Using PBE+D3(BJ) in VASP 6.6.1, we calculated the substitution energy and density of states near the Fermi level of 6 point defects in crystals that contain arsenic, and the results are collected in the table below.

| crystal | crystal structure | defect | substitution energy (eV) | DOS within 0.4 eV of the Fermi level (states/eV per atom) |
|---|---|---|---|---|
| TaAsCl | P-6m2 | Te-doped, cell of 24 atoms | 0.84 | 0.462 |
| As | Cmce | Si-doped, cell of 24 atoms | 0.61 | 0.171 |
| RhAsI | P3m1 | Ge-doped, cell of 27 atoms | 0.24 | 0.449 |
| SbAs7 | Pm | Si-doped, cell of 32 atoms | 0.23 | 0.177 |
| As4P | Cm | Sb-doped, cell of 30 atoms | 0.22 | 0.151 |
| Sb2AsS2 | C2/m | Te-doped, cell of 30 atoms | 0.17 | 0.111 |

A higher substitution energy tends to go with a higher density of states near the Fermi level in this table. The comparison of Si-doped As with Ge-doped RhAsI goes against the trend. With 0.61 eV to 0.24 eV, Si-doped As has the higher substitution energy, but with 0.171 states/eV per atom to 0.449 states/eV per atom, its density of states near the Fermi level is the lower of the two. Of all the crystals here, Te-doped TaAsCl has the highest density of states near the Fermi level, at 0.462 states/eV per atom, and Te-doped Sb2AsS2 the lowest density of states near the Fermi level, at 0.111 states/eV per atom.